**Table of distance to the site's neighbours, change in volume per atom and substitution energy for bismuth-doped crystals**

The values in this table are distance to the site's neighbours, change in volume per atom and substitution energy for 14 bismuth-doped crystals, calculated in the unnamed code at the r2SCAN level.

| crystal | crystal structure | defect | mean distance to neighbours (Å) | change in volume (%) | substitution energy (eV) |
|---|---|---|---|---|---|
| LaNiAuSn2 | Cmme | Bi-doped, cell of 30 atoms | 2.857 | 0.863 | 0.4 |
| ZrTiPd2Si4 | Pm | Bi-doped, cell of 32 atoms | 2.816 | 3.320 | 1.8 |
| Zn5Se2S3 | I-4m2 | Bi-doped, cell of 50 atoms | 2.760 | 2.342 | 3.6 |
| NiCu2SnSe4 | I-4 | Bi-doped, cell of 32 atoms | 2.751 | 1.049 | 0.7 |
| W2MoSi6 | C2/m | Bi-doped, cell of 45 atoms | 2.742 | 2.270 | 4.4 |
| Si3Sn | P2_1/m | Bi-doped, cell of 32 atoms | 2.729 | 0.706 | 0.9 |
| MoP | WC type | Bi-doped, cell of 36 atoms | 2.669 | 3.550 | 6.1 |
| Si2Ge2SnC | P3m1 | Bi-doped, −2% biaxial strain in the (0001) plane, cell of 24 atoms | 2.557 | 1.901 | 2.2 |
| Mg3Zn2O5 | I4/mmm | Bi-doped, cell of 50 atoms | 2.314 | 5.082 | 8.1 |
| ZrO2 | P2_1/c | Bi-doped, cell of 48 atoms | 2.268 | 1.262 | 8.9 |
| SrZrO3 | Pnma | Bi-doped, cell of 40 atoms | 2.205 | 1.431 | 8.8 |
| CdSnO3 | Pnma | Bi-doped, cell of 40 atoms | 2.183 | 2.080 | 3.1 |
| CaTiO3 | Pnma | Bi-doped, cell of 40 atoms | 2.164 | 4.117 | 8.7 |
| TiZnO3 | R3c | Bi-doped, cell of 40 atoms | 2.141 | 3.340 | 7.9 |

If you compare substitution energies and distances to the site's neighbours, the crystals with the higher substitution energies mostly have the smaller distances to the site's neighbours. The trend does not hold everywhere. Bi-doped ZrO2 has a higher substitution energy than Bi-doped TiZnO3 (8.9 eV vs. 7.9 eV), and still its distance to the site's neighbours (2.268 Å) is larger than that of Bi-doped TiZnO3 (2.141 Å). Bi-doped Si3Sn and Bi-doped Zn5Se2S3 break the pattern as well. Although Bi-doped Zn5Se2S3 has the higher substitution energy (3.6 eV, compared with 0.9 eV for Bi-doped Si3Sn), its distance to the site's neighbours of 2.760 Å is larger than the 2.729 Å of Bi-doped Si3Sn. At the top end of the distance to the site's neighbours column sits Bi-doped LaNiAuSn2 with 2.857 Å. At the bottom end sits Bi-doped TiZnO3 with 2.141 Å. Averaged over the 6 entries that contain oxygen, the distance to the site's neighbours is 2.212 Å, compared with 2.735 Å for the remaining ones. For clarity, these are neutral defects, and the energies assume atoms are exchanged with the pure elements.